## Table of crystals with the bcc structure with density and lattice parameter a

We calculated the density and lattice parameter a of 14 crystals with the bcc structure. The method was BLYP. The calculations ran in VASP 6.6.1.

```
crystal  density (g/cm³)  a (Å)
Na                   1.0  4.196
Os                  20.5  3.137
Rh                  11.1  3.131
Ta                  16.0  3.348
Pt                  19.4  3.223
Hf                  12.9  3.579
Al                   2.5  3.316
Sb                   6.7  3.916
Ca                   1.6  4.390
Au                  16.8  3.389
Te                   6.6  4.005
Ir                  19.9  3.175
Eu                   5.7  4.447
La                   5.7  4.333
```

Compare the lattice parameter a with the density. Where the lattice parameter a is larger, the density tends to be lower. The tendency does not hold for Sb and Al. The lattice parameter a of Sb is 3.916 Å, that of Al is 3.316 Å. The density of Sb is 6.7 g/cm³, that of Al is 2.5 g/cm³, so it is higher for Sb. Pt and Rh also depart from the tendency: Pt has the larger lattice parameter a (3.223 Å against 3.131 Å), yet its density is higher (19.4 g/cm³ against 11.1 g/cm³). A similar lattice parameter a does not mean a similar density. Rh and Ir show this. Their lattice parameters a are 3.131 Å and 3.175 Å, their densities 11.1 g/cm³ and 19.9 g/cm³. The density ranges from 1.0 g/cm³ for Na to 20.5 g/cm³ for Os.